For 8 crystals that contain arsenic I computed the Poisson's ratio and elastic constant C13 with r2SCAN in the unnamed code, and the results are collected in the table below.

| crystal | structure | Poisson's ratio | C13 (GPa) |
|---|---|---|---|
| AlInSbAs | P3m1 | 0.275 | 27 |
| GaIn6As7 | R3 | 0.279 | 32 |
| Ga2In5As7 | R3m | 0.278 | 33 |
| AlInAsP | P3m1 | 0.276 | 36 |
| In3AsN2 | I-4m2 | 0.353 | 87 |
| Ga3AsN2 | I-4m2 | 0.277 | 104 |
| Al3AsN2 | I-4m2 | 0.280 | 120 |
| PtAs | NiAs type | 0.430 | 123 |

The Poisson's ratio is highest for PtAs, at 0.430, and lowest for AlInSbAs, at 0.275. On the whole, a higher Poisson's ratio goes along with a higher elastic constant C13 in this set. The trend breaks for GaIn6As7 relative to AlInAsP, where a higher Poisson's ratio (0.279 rather than 0.276) comes with an elastic constant C13 that is lower, namely 32 GPa rather than 36 GPa.